The volume per atom and band gap of crystals that contain cobalt

The table below lists the calculated volume per atom and band gap of 7 crystals that contain cobalt, obtained with PBEsol+U in SIESTA.

<table>
<tr><th>crystal</th><th>structure</th><th>volume per atom (Å³)</th><th>band gap (eV)</th></tr>
<tr><td>CaCo2Se4</td><td>spinel</td><td>21.575</td><td>0.97</td></tr>
<tr><td>CaCo2S4</td><td>spinel</td><td>18.257</td><td>1.34</td></tr>
<tr><td>NaCoF4</td><td>Cmmm</td><td>12.765</td><td>2.16</td></tr>
<tr><td>NaCoO2</td><td>R-3m</td><td>9.355</td><td>2.28</td></tr>
<tr><td>CaCo2O4</td><td>spinel</td><td>10.632</td><td>2.32</td></tr>
<tr><td>Li6CoO4</td><td>P4_2/nmc</td><td>9.107</td><td>2.39</td></tr>
<tr><td>CoSO4</td><td>Cmcm</td><td>11.006</td><td>2.71</td></tr>
</table>

The largest volume per atom in the table belongs to CaCo2Se4 (21.575 Å³), and the smallest to Li6CoO4 (9.107 Å³). There is a general trend for the volume per atom to be smaller where the band gap is larger. Still, there are departures from the trend, such as CoSO4 and NaCoO2. Here CoSO4 has the larger band gap, at 2.71 eV against 2.28 eV, while its volume per atom is larger, at 11.006 Å³ against 9.355 Å³. When a single element is replaced by the next heavier member of its group, the volume per atom increases each time (CaCo2O4 10.632 Å³, CaCo2S4 18.257 Å³, CaCo2Se4 21.575 Å³).